### Notes on crystals that contain caesium: volume per atom and density

The table below covers 9 crystals that contain caesium. Its columns give the volume per atom and density. None of these values was measured. They come from PBE calculations in VASP 6.6.1.

```
crystal     structure  volume per atom (Å³)  density (g/cm³)
CsRu2          P4/mmm                  23.1              8.0
CsRu            Fd-3m                  27.2              7.1
CsSi3           P-3m1                  27.2              3.3
CsB5             Pmmm                  27.5              1.9
CsLa4           Im-3m                  43.0              5.3
Cs2Cl            R-3m                  57.0              2.9
Cs2Cu          I4/mmm                  61.1              3.0
Cs4Ti          P6/mmm                  89.8              2.1
Cs2Ba    antifluorite                 124.5              1.8
```

Crystals with a larger volume per atom tend to have a lower density. Take Cs2Cu and CsB5. The volume per atom of Cs2Cu is larger, 61.1 Å³ against 27.5 Å³. But its density is higher, 3.0 g/cm³ against 1.9 g/cm³.

The crystal Cs2Cu has the larger volume per atom, yet it is the denser of the two. The reason is atomic mass. Its atoms weigh 110 u on average, against 31 u for CsB5. Density is mean atomic mass over volume per atom, so the heavier atoms more than make up for the extra room. Of all crystals here, CsRu2 has the highest density: 8.0 g/cm³. Cs2Ba has the lowest density: 1.8 g/cm³. Compare CsRu with CsB5. The volume per atom is almost equal (27.2 Å³ and 27.5 Å³). The density is not: 7.1 g/cm³ for CsRu, 1.9 g/cm³ for CsB5.

Keep in mind that PBE tends to give slightly too large volumes. That makes the densities slightly too low.